## Densities of crystals of space group P-43m

The densities shown for these 13 crystals of space group P-43m are calculated values, obtained with r2SCAN in the unnamed plane-wave code. The mean atomic mass is not a calculated result. It follows directly from the chemical formula.

```
crystal      density (g/cm³)  mean atomic mass (u)
Al3GaP4                  2.8                 34.32
Si4Ge3C                  3.9                 42.78
Zn3As2P4                 4.3                 52.21
Ga3InP4                  4.3                 55.99
Hf3GeO8                  9.6                 61.34
Li8Ag4Bi3Sb              6.7                 77.23
V4Fe4BiSb3               8.6                 83.45
Ti4NiPt3Ge4              9.2                 93.83
V4Fe4Bi3Sb               9.7                 97.99
Mn3CdTe4                 5.0                 98.45
CuAg3I4                  5.6                111.84
Sc4Au4GeSn3              8.8                116.37
In7Au4Pd                10.3                141.50
```

Across the table, densities run from 2.8 g/cm³ for Al3GaP4 to 10.3 g/cm³ for In7Au4Pd. As a rule, though not without exceptions, the density is higher where the mean atomic mass is higher. Mn3CdTe4 and Hf3GeO8 do not fit the pattern. The mean atomic mass of Mn3CdTe4, 98.45 u, is higher than that of Hf3GeO8, 61.34 u, but its density is lower: 5.0 g/cm³ versus 9.6 g/cm³. Density is mean atomic mass over volume per atom. For Mn3CdTe4 the volume term wins: its atoms take up 32.967 Å³ each against 10.646 Å³ for Hf3GeO8, which more than offsets their greater mass and makes it the less dense of the two. Comparing CuAg3I4 with Ti4NiPt3Ge4 gives one more exception. The higher mean atomic mass belongs to CuAg3I4, at 111.84 u against 93.83 u, but its density of 5.6 g/cm³ is still lower than the 9.2 g/cm³ of Ti4NiPt3Ge4. CuAg3I4 is the less dense of the two even though its atoms are heavier. The reason is that they take up more room, 33.321 Å³ per atom against 16.868 Å³ for Ti4NiPt3Ge4. Density is mean atomic mass divided by volume per atom, so the larger volume outweighs the greater mass. Those that contain phosphorus, 3 in all, reach a mean density of 3.8 g/cm³, while the remaining crystals average 7.7 g/cm³. With mean atomic masses of 97.99 u and 98.45 u, V4Fe4Bi3Sb and Mn3CdTe4 are almost level in mean atomic mass, but not in density, where they reach 9.7 g/cm³ and 5.0 g/cm³.